# Results for crystals of space group C2/m, density, maximum zone-centre phonon frequency without LO shift and Young's modulus

For 18 crystals of space group C2/m, the density, maximum zone-centre phonon frequency without LO shift and Young's modulus were computed with PET-MAD-S 1.6 in UPET. The table shows them.

\begin{tabular}{lrrr}
\hline
crystal & density (g/cm³) & max. phonon at Γ, no LO shift (cm⁻¹) & Young's modulus (GPa) \\
\hline
Ta3V2C5 & 11.334 & 665.2 & 372.1 \\
Hf3As4 & 9.234 & 258.1 & 151.7 \\
Zr5TiN6 & 6.910 & 525.6 & 331.1 \\
TiMoN2 & 7.192 & 555.0 & 406.7 \\
Hf3Ta2NbC6 & 12.539 & 668.4 & 397.4 \\
Zr2Ti2NbN5 & 6.740 & 550.2 & 332.8 \\
Cu3SbTe4 & 7.116 & 214.4 & 51.0 \\
Ga6SbPS4 & 5.174 & 260.1 & 42.2 \\
TaW3Si8 & 9.763 & 434.0 & 385.2 \\
HfSi2GeO8 & 6.480 & 880.1 & 396.3 \\
Hf3SiSe8 & 6.871 & 303.7 & 97.4 \\
Y2AlGe2Sn & 5.917 & 255.7 & 103.0 \\
Na6LiCuS4 & 2.082 & 483.8 & 39.9 \\
Ge7Se5S2 & 5.238 & 205.6 & 74.2 \\
SrHfRu4Si4 & 7.975 & 417.0 & 186.6 \\
HfW2SnTe8 & 7.703 & 195.5 & 40.2 \\
BaSrGa8 & 6.029 & 218.9 & 74.0 \\
TiTa2NbC4 & 10.482 & 669.7 & 405.8 \\
\hline
\end{tabular}

There is a tendency for the Young's modulus to be higher in crystals whose maximum zone-centre phonon frequency without LO shift is higher. Compare Na6LiCuS4 with Y2AlGe2Sn: maximum zone-centre phonon frequency without LO shift 483.8 cm⁻¹ against 255.7 cm⁻¹, Young's modulus 39.9 GPa against 103.0 GPa. The maximum zone-centre phonon frequency without LO shift of Na6LiCuS4 is higher, and still its Young's modulus is lower.